This table holds calculated density, formation energy and minimum direct gap for 13 crystals that contain magnesium. The calculations used PBEsol and were run in VASP. The mean atomic mass is fixed by the formula of each crystal, so it is not an output of the calculations.

<table>
<tr><th>crystal</th><th>density (g/cm³)</th><th>formation energy (eV/atom)</th><th>mean atomic mass (u)</th><th>minimum direct gap (eV)</th></tr>
<tr><td>MgCdSn2P4 (I-4)</td><td>4.1</td><td>-0.19</td><td>62.3</td><td>0.87</td></tr>
<tr><td>MgGa2GeN4 (Pmm2)</td><td>5.2</td><td>-0.59</td><td>36.6</td><td>0.99</td></tr>
<tr><td>MgZnHg2S4 (P3m1)</td><td>5.6</td><td>-0.62</td><td>77.4</td><td>0.23</td></tr>
<tr><td>MgAlGaSe4 (I-4)</td><td>4.1</td><td>-0.85</td><td>62.4</td><td>2.22</td></tr>
<tr><td>MgZn4CdO6 (P2/m)</td><td>6.7</td><td>-1.53</td><td>41.2</td><td>0.98</td></tr>
<tr><td>MgZrN2 (R-3m)</td><td>5.3</td><td>-1.54</td><td>35.9</td><td>2.01</td></tr>
<tr><td>MgZn3O4 (Pmmm)</td><td>6.1</td><td>-1.74</td><td>35.6</td><td>1.37</td></tr>
<tr><td>Mg3SnO4 (Cm)</td><td>4.0</td><td>-2.29</td><td>32.0</td><td>2.12</td></tr>
<tr><td>MgWO4 (I4_1/amd)</td><td>5.9</td><td>-2.36</td><td>45.4</td><td>4.36</td></tr>
<tr><td>Mg4Si2GeSnO12 (P1)</td><td>3.7</td><td>-2.48</td><td>26.8</td><td>2.92</td></tr>
<tr><td>Mg2ScGa3O8 (R-3m)</td><td>4.7</td><td>-2.51</td><td>30.8</td><td>3.26</td></tr>
<tr><td>Mg3ZnSi2O8 (Pmc2_1)</td><td>3.7</td><td>-2.71</td><td>23.0</td><td>4.14</td></tr>
<tr><td>Mg4Ta2O9 (P3c1)</td><td>6.2</td><td>-2.91</td><td>40.2</td><td>4.29</td></tr>
</table>

Of the crystals in the table, MgCdSn2P4 has the highest formation energy, at -0.19 eV/atom, and Mg4Ta2O9 has the lowest formation energy, at -2.91 eV/atom. Crystals with a larger minimum direct gap mostly have a lower formation energy. The tendency does not hold for MgAlGaSe4 and MgZn3O4. With 2.22 eV against 1.37 eV, MgAlGaSe4 has the larger minimum direct gap, but its formation energy, -0.85 eV/atom, is higher than that of MgZn3O4, -1.74 eV/atom. The 8 crystals that contain oxygen have a mean formation energy of -2.32 eV/atom, the others a mean of -0.76 eV/atom.